Minimum direct gap and electron affinity for a set of films that contain lead

Below are calculated minimum direct gap and electron affinity for 13 films that contain lead. The calculations used HSE06@PBE and ran in GPAW 26.7.0. The crystal structures were relaxed beforehand with a different method, r2SCAN.

| crystal | crystal structure | film | minimum direct gap (eV) | electron affinity (eV) |
|---|---|---|---|---|
| PbF2(010) | Pnma | 3.9 Å | 5.98 | 1.9 |
| PbSO3(010) | P2_1/m | 8.1 Å | 3.70 | 3.1 |
| CdPbSeS(11-20) | R3m | 4.0 Å | 2.95 | 3.1 |
| PbSbAsO6(11-20) | P312 | 5.2 Å | 4.80 | 3.2 |
| Pb3Se2S(11-20) | P-3m1 | 8.5 Å | 1.86 | 3.3 |
| MgPbTeSe(11-20) | R3m | 8.5 Å | 2.31 | 3.3 |
| SnPbTeSe(11-20) | R3m | 4.4 Å | 1.76 | 3.3 |
| Pb7SeS6(110) | C2/m | 8.3 Å | 1.84 | 3.4 |
| PbHBrO(100) | Pnma | 7.3 Å | 4.21 | 3.4 |
| CdPbTeS(11-20) | R3m | 8.4 Å | 2.24 | 3.5 |
| HgPbS2(11-20) | R3m | 8.2 Å | 2.37 | 3.6 |
| Pb6Te5Se(10-10) | P-3m1 | 3.9 Å | 0.91 | 3.9 |
| Pb4TeSeS2(100) | C2/m | 14.1 Å | 1.80 | 4.0 |

Crystals with a larger electron affinity mostly have a smaller minimum direct gap. The rule is not strict, though. Not every crystal fits. HgPbS2(11-20) has a larger electron affinity than SnPbTeSe(11-20), 3.6 eV against 3.3 eV. Yet its minimum direct gap is larger, 2.37 eV against 1.76 eV. The minimum direct gap ranges from 0.91 eV for Pb6Te5Se(10-10) up to 5.98 eV for PbF2(010).